Listed here are 13 point defects in crystals that contain antimony together with their change in volume per atom and distance to the site's neighbours, as calculated in CP2K at the PBE level.

| crystal | crystal structure | defect | change in volume (%) | mean distance to neighbours (Å) |
|---|---|---|---|---|
| Ca3SbAs | Pmm2 | 5.56% La, −1% biaxial strain in the (001) plane | 0.13 | 3.339 |
| La4BiSb3 | Pm-3m | Te-doped, cell of 32 atoms | -0.66 | 3.294 |
| Sn2Sb2Te5 | Cm | Cl-doped, cell of 36 atoms | -0.16 | 3.231 |
| ZnGeSb2 | P-4m2 | In-doped, cell of 32 atoms | 1.36 | 3.102 |
| Li3Sb | Fm-3m | 16.7% Pb | 17.04 | 3.010 |
| YPtSb | half-Heusler | Co-doped, cell of 48 atoms | -0.62 | 2.783 |
| MnPtSb | half-Heusler | Pb-doped, cell of 24 atoms | 0.46 | 2.782 |
| AuSb2 | Pa-3 | Pt-doped, cell of 24 atoms | -1.18 | 2.753 |
| TaNbSb2 | Imm2 | 10% Se | -1.68 | 2.696 |
| Al4B2Sb3As3 | P3m1 | Te-doped, cell of 36 atoms | 0.20 | 2.689 |
| Al3In2Sb5 | R3m | 7.14% Si | -0.30 | 2.662 |
| Al5In3Sb8 | Pm | As-doped, cell of 32 atoms | -1.37 | 2.609 |
| K2NbSbO6 | Fm-3m | Hf-doped, cell of 40 atoms | 1.11 | 2.063 |

No clear trend links the change in volume per atom to the distance to the site's neighbours among these crystals. The change in volume per atom is largest for Li3Sb with 16.7% Pb, at 17.04 %, and smallest for TaNbSb2 with 10% Se, at -1.68 %.